Values of substitution energy and density of states near the Fermi level across point defects in crystals that contain zirconium

For 11 point defects in crystals that contain zirconium, the substitution energy and density of states near the Fermi level were calculated with PBEsol using Quantum ESPRESSO and are given below.

```
crystal     crystal structure                      defect  substitution energy (eV)  DOS within 0.4 eV of the Fermi level (states/eV per atom)
ZrHfN2                 P4/nmm   C-doped, cell of 32 atoms                      1.51                                                       0.30
Zr4O                    Pm-3m   S-doped, cell of 35 atoms                      2.88                                                       0.82
ZrTiN2                   R-3m   W-doped, cell of 28 atoms                      3.32                                                       0.39
Zr3Hf                P6_3/mmc  Sc-doped, cell of 24 atoms                     −0.18                                                       0.99
Zr3N2                    R-3c   C-doped, cell of 30 atoms                      2.29                                                       0.48
Zr4HfC2N3                 R3m   F-doped, cell of 30 atoms                     −2.80                                                       0.27
Zr3Hf2NbN6               P2/m   S-doped, cell of 24 atoms                      2.47                                                       0.33
Zr2Si                  I4/mcm  Zn-doped, cell of 24 atoms                      2.09                                                       0.68
ZrTa4C5                  I4/m  Ge-doped, cell of 30 atoms                      4.00                                                       0.32
ZrTaB4                 P6/mmm  Mo-doped, cell of 24 atoms                      2.41                                                       0.28
Zr2NbN3                 P-3m1   O-doped, cell of 24 atoms                     −1.33                                                       0.36
```

Ge-doped ZrTa4C5 has the highest substitution energy in the table at 4.00 eV, while F-doped Zr4HfC2N3 has the lowest at −2.80 eV. Knowing the density of states near the Fermi level of a crystal in this table says little about its substitution energy. Crystals that contain hafnium, 4 in number, average 0.25 eV in substitution energy, while the rest average 2.24 eV.